### Density of states near the Fermi level, outward shift of the neighbours, maximum atomic spin moment and defect formation energy in a set of point defects in crystals that contain titanium

For 6 point defects in crystals that contain titanium, I calculated density of states near the Fermi level, outward shift of the neighbours, maximum atomic spin moment and defect formation energy with PBE in the unnamed code, and the table collects them.

| crystal | crystal structure | defect | DOS within 0.4 eV of the Fermi level (states/eV per atom) | mean outward shift of neighbours (Å) | max. spin moment of an atom (μB) | defect formation energy (eV) |
|---|---|---|---|---|---|---|
| Ti4Co7Ge6 | Im-3m | Co-on-Ti antisite, cell of 34 atoms | 0.7 | -0.04 | 1.554 | 2.192 |
| TiAl2Co3 | Pmma | Co-on-Al antisite (site 2 of 2), cell of 24 atoms | 0.6 | -0.01 | 1.613 | 1.702 |
| TiMn2B6 | R-3m | B vacancy, cell of 35 atoms | 0.4 | -0.04 | 2.074 | 0.894 |
| Ti4CrFe2Ni | R3m | Cr-on-Ni antisite, cell of 32 atoms | 0.9 | 0.00 | 1.458 | 0.852 |
| TiVZn6 | P4/mmm | V-on-Zn antisite (next to 4 Ti and 8 Zn), cell of 32 atoms | 0.6 | -0.02 | 1.023 | 0.660 |
| TiVW2O8 | Immm | V-on-W antisite, cell of 36 atoms | 0.4 | 0.01 | 1.503 | -1.243 |

In general, a higher defect formation energy goes with a smaller outward shift of the neighbours in this table. An exception shows up with the Co-on-Al antisite in TiAl2Co3, whose defect formation energy of 1.702 eV is higher than that of the B vacancy in TiMn2B6 (0.894 eV). Its outward shift of the neighbours, -0.01 Å, is nonetheless larger than the -0.04 Å of the B vacancy in TiMn2B6. Of all entries, the Co-on-Ti antisite in Ti4Co7Ge6 shows the highest defect formation energy, 2.192 eV, and the V-on-W antisite in TiVW2O8 the lowest, -1.243 eV.